**Band gaps in a set of crystals that contain tin**

To get a feel for how such data can be read, we start from a table of 10 crystals that contain tin. Their band gaps were calculated with HSEsol in VASP. Before these calculations, the crystal structures had already been relaxed with a different method, PBE. One column needs no calculation at all: the mean atomic mass comes straight from the formula of each crystal. Calculations like these cannot tell us whether every one of these crystals can actually be made, and some of them exist only on paper.

```
crystal     structure  band gap (eV)  mean atomic mass (u)
TiGe2SnO6        Amm2          2.457                  40.8
Tl2SnPbI6        P4/m          1.583                 149.6
Ti3SnO8          P3m1          4.954                  32.5
SrTiSnPbO6   P4_2/mmc          3.839                  55.7
ZrSnO4       I4_1/amd          4.044                  45.7
Si2Sn            C2/m          0.762                  58.3
Ge2SnTeSe2       P3m1          0.639                  91.6
SiSn            P-6m2          0.488                  73.4
Si2GeSnO8        Cmm2          3.951                  31.3
SiSnC2            R3m          1.675                  42.7
```

In most cases, the crystal with the larger band gap of a pair is also the one whose mean atomic mass is lower, so one property tends to fall as the other rises. We should not expect the rule to hold for every pair. For Tl2SnPbI6 and SiSn, the band gap values are 1.583 eV and 0.488 eV, so Tl2SnPbI6 has the larger one, but the mean atomic mass values are 149.6 u and 73.4 u, and the mean atomic mass of Tl2SnPbI6 is higher. The tendency also fails for SrTiSnPbO6 compared with SiSnC2. Here SrTiSnPbO6 is the crystal with the larger band gap (3.839 eV versus 1.675 eV), and still its mean atomic mass is higher, since it comes to 55.7 u, whereas SiSnC2 has 42.7 u. It can also help to split the table into groups. The 5 crystals that contain oxygen have a mean band gap of 3.849 eV, while the rest have a mean of 1.029 eV. If we sort the table by band gap, Ti3SnO8 comes out on top with 4.954 eV, and SiSn sits at the bottom with 0.488 eV.